# Crystals of space group P4/mmm: transverse speed of sound and Fermi velocity

This brief covers 14 crystals of space group P4/mmm. Their transverse speed of sound and Fermi velocity were calculated with PBEsol, run in VASP.

```
crystal  transverse speed of sound (km/s)  mean Fermi velocity (×10⁵ m/s)
SrCa                                1.721                           2.773
NbCo2Pt                             3.355                           3.058
CaLa                                1.713                           3.184
NbRuMo2                             3.006                           3.830
Al2Mo                               3.588                           4.285
HfTaGe2                             2.341                           4.989
ZnNiAu2                             1.864                           5.245
NbCu                                2.562                           5.438
LiTiO2                              5.613                           5.650
HfNbC2                              4.418                           7.097
AlNi                                3.612                           7.445
Zr2CO                               4.418                           7.500
NaPbO2                              2.660                           7.629
Ag3Au                               1.640                          11.622
```

LiTiO2 has the highest transverse speed of sound (5.613 km/s), while Ag3Au has the lowest transverse speed of sound (1.640 km/s). The transverse speed of sound does not follow the Fermi velocity in any clear way here. Of the entries, 3 contain oxygen. Their mean transverse speed of sound is 4.230 km/s, compared with 2.711 km/s for the others. The Fermi velocity is almost equal for Zr2CO and NaPbO2, at 7.500 ×10⁵ m/s and 7.629 ×10⁵ m/s, yet their transverse speed of sound differs clearly, 4.418 km/s against 2.660 km/s.